**Calculated values of effective hole mass and effective electron mass across sheets that contain germanium**

This table collects the calculated effective hole mass and effective electron mass of 6 sheets that contain germanium. VASP serves for all calculations, which use r2SCAN. The geometries stem from an earlier relaxation at the PBE level.

\begin{tabular}{lrr}
\hline
crystal & hole mass (mₑ) & electron mass (mₑ) \\
\hline
GePb3Se4 & 0.26 & 0.2 \\
Ge3PbSe4 & 0.24 & 0.5 \\
GePbO2 & 1.83 & 0.7 \\
Ge3Pb5Se8 & 0.30 & 0.8 \\
BaGeO2 & 1.93 & 1.2 \\
SrGeO2 & 1.63 & 1.4 \\
\hline
\end{tabular}

The effective electron mass ranges from 0.2 mₑ for GePb3Se4 to 1.4 mₑ for SrGeO2. A larger effective electron mass mostly goes with a larger effective hole mass in this set. Ge3PbSe4 and GePb3Se4 illustrate a departure: the effective electron mass is 0.5 mₑ for Ge3PbSe4 and 0.2 mₑ for GePb3Se4, but the effective hole mass of Ge3PbSe4 (0.24 mₑ) is smaller than that of GePb3Se4 (0.26 mₑ). We split the table into the 3 crystals that contain selenium and the others. Their mean effective electron mass is 0.5 mₑ and 1.1 mₑ, respectively.